UPET calculations at the PET-OMAD-S level were carried out for 11 films with (311) faces, and the resulting surface energy and mean nearest-neighbour distance are tabulated below.

```
crystal,crystal structure,film,surface energy (J/m²),mean nearest-neighbour distance (Å)
Rh(311),fcc,3.4 Å,2.6,2.52
Sr(311),bcc,9.4 Å,0.3,3.94
SrB6(311),Pm-3m,6.3 Å,2.3,1.84
Al(311),fcc,3.6 Å,1.2,2.79
Nb(311),bcc,5.0 Å,2.6,2.66
Pd(311),fcc,10.5 Å,1.8,2.67
W(311),bcc,4.8 Å,3.8,2.48
Al2Pt(311),antifluorite,10.7 Å,1.8,2.48
In(311),fcc,9.7 Å,0.5,3.15
LiCd(311),Fd-3m,7.8 Å,0.8,2.74
Ru(311),fcc,13.5 Å,3.3,2.59
```

- The surface energy ranges from 0.3 J/m² for Sr(311) to 3.8 J/m² for W(311).
- Where the mean nearest-neighbour distance is larger, the surface energy is, as a rule, lower.
- Against this trend, the surface energy of Nb(311) (2.6 J/m²) is higher than that of Al2Pt(311) (1.8 J/m²), even though the mean nearest-neighbour distance of Nb(311) (2.66 Å) is larger than that of Al2Pt(311) (2.48 Å).
- A further exception is given by Ru(311) and SrB6(311). The mean nearest-neighbour distance of Ru(311) (2.59 Å) is larger than that of SrB6(311) (1.84 Å), yet the surface energy of Ru(311) (3.3 J/m²) is higher than that of SrB6(311) (2.3 J/m²).